Shear modulus and longitudinal speed of sound across crystals of space group P-4m2

Values for shear modulus and longitudinal speed of sound of 17 crystals of space group P-4m2 come from LDA calculations run in VASP 6.6.1.

\begin{tabular}{lrr}
\hline
crystal & shear modulus (GPa) & longitudinal speed of sound (km/s) \\
\hline
B2PN & 222.4 & 12.830 \\
TiSiC2 & 74.0 & 9.049 \\
SiSnC2 & 126.3 & 7.917 \\
GaInN2 & 77.1 & 6.342 \\
ZrTiNi2Ge2 & 90.8 & 6.266 \\
AlInP2 & 39.5 & 5.920 \\
MgZn2CdO4 & 32.2 & 5.769 \\
Ti2NiPtGe2 & 77.6 & 5.631 \\
GaInP2 & 42.4 & 5.417 \\
ZnBeSe2 & 40.7 & 5.100 \\
MgHgSe2 & 14.9 & 3.510 \\
Cd2TeSe & 15.3 & 3.479 \\
CsKMgSe2 & 9.7 & 3.355 \\
HgCdSe2 & 15.2 & 3.330 \\
CuAgBr2 & 7.0 & 3.269 \\
HgCdTe2 & 14.9 & 3.063 \\
ZnHg3Te4 & 16.8 & 3.050 \\
\hline
\end{tabular}

The shear modulus and the longitudinal speed of sound tend to move together: higher shear modulus, higher longitudinal speed of sound. Compare ZnHg3Te4 and CsKMgSe2: the shear modulus of ZnHg3Te4 is higher (16.8 GPa against 9.7 GPa), while its longitudinal speed of sound is lower (3.050 km/s against 3.355 km/s).

ZrTiNi2Ge2 and TiSiC2 also break the trend: ZrTiNi2Ge2 has the higher shear modulus (90.8 GPa against 74.0 GPa), yet its longitudinal speed of sound is lower (6.266 km/s against 9.049 km/s). Averaged over the 3 crystals that contain phosphorus, the shear modulus is 101.4 GPa, against 43.8 GPa for the rest.